Below are 10 crystals that contain oxygen. For each, transverse speed of sound and density were calculated with PBE, using the unnamed code.

```
crystal                    transverse speed of sound (km/s)  density (g/cm³)
AgReO4 (I4_1/a)                                        0.84             6.58
MgZn3Cd2O6 (C2)                                        2.41             5.48
HfO2 (I4_1/amd)                                        2.42             8.13
BaO (rock salt)                                        2.45             5.88
HfWO4 (P-1)                                            3.10            10.52
Ba2SbPO6 (Fm-3m)                                       3.22             6.43
TiO2 (I4_1/amd)                                        3.84             3.79
ZrTiN2O (Cc)                                           4.08             5.16
TiGeO3 (cubic perovskite)                              4.16             4.79
Mg4Zn3O7 (C2/m)                                        4.26             4.88
```

The density is highest for HfWO4 (10.52 g/cm³) and lowest for TiO2 (3.79 g/cm³). A higher transverse speed of sound mostly goes with a lower density. HfWO4 does not follow this. Its transverse speed of sound is higher than that of MgZn3Cd2O6, 3.10 km/s against 2.41 km/s. Yet its density is higher: 10.52 g/cm³ against 5.48 g/cm³. Mg4Zn3O7 and TiO2 form a further exception. Mg4Zn3O7 has the higher transverse speed of sound (4.26 km/s, with 3.84 km/s for TiO2). Its density is nevertheless higher (4.88 g/cm³, with 3.79 g/cm³ for TiO2). The crystals that contain titanium number 3. Their density is 4.58 g/cm³ on average, against 6.84 g/cm³ for the others.